### Formation energy, Poisson's ratio, volume per atom and longitudinal speed of sound for a set of crystals of space group Amm2

This table holds calculated values for 8 crystals of space group Amm2. It gives their formation energy, Poisson's ratio, volume per atom and longitudinal speed of sound. PET-MAD-S 1.6 in UPET was used.

```
crystal,formation energy (eV/atom),Poisson's ratio,volume per atom (Å³),longitudinal speed of sound (km/s)
GePb4C3,1.25,0.291,22.08,3.4
AlB3SbP3,0.07,0.231,15.17,7.7
Ta2W3MoN6,-0.58,0.308,10.34,5.6
Zn4AlGaAg2Se8,-0.75,0.326,23.70,4.1
Nb6SiC2N3,-0.72,0.276,12.11,7.4
AlB3Sb2P2,0.11,0.215,16.70,6.7
TiWSi4,-0.24,0.252,13.75,6.4
La3GaIn2Pt3,-1.11,0.313,23.23,3.5
```

Crystals with a higher Poisson's ratio mostly have a lower longitudinal speed of sound. One exception is Zn4AlGaAg2Se8. It has a higher Poisson's ratio than GePb4C3 (0.326 against 0.291), but a higher longitudinal speed of sound (4.1 km/s against 3.4 km/s). The largest value of the Poisson's ratio is 0.326, for Zn4AlGaAg2Se8. The smallest is 0.215, for AlB3Sb2P2. These calculations do not show whether all of these crystals can be made. Some exist only on paper.